### Table: mean nearest-neighbour distance and density, crystals that contain zirconium

Calculated mean nearest-neighbour distance and density for 11 crystals that contain zirconium (PBEsol, VASP 6.6.1). The mean atomic mass is not a calculated result but follows from the formula.

```
crystal             mean nearest-neighbour distance (Å)  density (g/cm³)  mean atomic mass (u)
ZrSiGeO6 (P2)                                    1.6984            2.909                    32
ZrTi3N4 (Cmmm)                                   2.1249            6.054                    36
Zr4GeO10 (I4/mmm)                                2.1683            6.261                    40
ZrHfTi2O8 (C2)                                   1.9351            5.368                    41
Zr6AlSiC4 (P-6m2)                                2.3847            5.907                    54
Zr3HfTiN5 (Imm2)                                 2.2118            8.405                    57
ZrTi2 (P6/mmm)                                   2.7824            5.567                    62
ZrTiW2C4 (C2/m)                                  2.1486           10.757                    69
ZrHfSiGeS2 (P-4m2)                               2.6045            7.206                    72
Sc2ZrNbAg4 (Pmm2)                                2.8826            7.951                    88
ZrTa2Ge3 (P-3m1)                                 2.6171           10.159                   112
```

There is a general tendency here for a higher mean atomic mass to go with a larger mean nearest-neighbour distance. The trend fails for ZrTiW2C4 and Zr6AlSiC4. Although the mean atomic mass of ZrTiW2C4 is higher (69 u, against 54 u), its mean nearest-neighbour distance is smaller, at 2.1486 Å against 2.3847 Å.